**Calculated density of states near the Fermi level and Fermi velocity across crystals that contain silicon**

Using optB88-vdW in VASP, we calculated the density of states near the Fermi level and Fermi velocity of 13 crystals that contain silicon, and the results are listed below. Structure relaxation was done separately, with PBEsol, ahead of the calculations reported here. Mean atomic mass needs no calculation of the crystal. It is fixed by the formula.

| crystal | mean atomic mass (u) | DOS within 0.2 eV of the Fermi level (states/eV per atom) | mean Fermi velocity (×10⁵ m/s) |
|---|---|---|---|
| TaSi2 (I4/mmm) | 79.0 | 0.3 | 7.461 |
| MnSi (zinc blende) | 41.5 | 0.6 | 4.534 |
| NbSi2B (R3m) | 40.0 | 0.4 | 5.439 |
| CoSi2 (fluorite) | 38.4 | 0.3 | 7.638 |
| MnSi (CsCl type) | 41.5 | 1.0 | 3.992 |
| CoRuSi2 (P4/mmm) | 54.0 | 0.5 | 3.993 |
| NbSiCN (R3m) | 36.8 | 0.2 | 4.666 |
| MnSi (NiAs type) | 41.5 | 1.0 | 2.868 |
| NbSi2 (I4/mmm) | 49.7 | 0.3 | 6.558 |
| MnSi (P6_3/mmc) | 41.5 | 1.0 | 2.903 |
| NiPtSiGe (P4mm) | 88.6 | 0.3 | 6.077 |
| BaSi2 (P6/mmm) | 64.5 | 0.6 | 5.422 |
| TiNbSi2 (Immm) | 49.2 | 0.5 | 5.250 |

For Fermi velocity, the extremes are CoSi2 (7.638 ×10⁵ m/s), with the highest value, and MnSi (NiAs type) (2.868 ×10⁵ m/s), with the lowest value. A higher density of states near the Fermi level mostly comes with a lower Fermi velocity in this table, though not in every case. Exceptions exist. For NbSi2B, the density of states near the Fermi level is 0.4 states/eV per atom and the Fermi velocity 5.439 ×10⁵ m/s, for NbSiCN they are 0.2 states/eV per atom and 4.666 ×10⁵ m/s, so the density of states near the Fermi level of NbSi2B is higher while its Fermi velocity is higher. Splitting the table, the 4 entries that contain manganese come out at a mean Fermi velocity of 3.574 ×10⁵ m/s, compared with 5.834 ×10⁵ m/s for the remainder.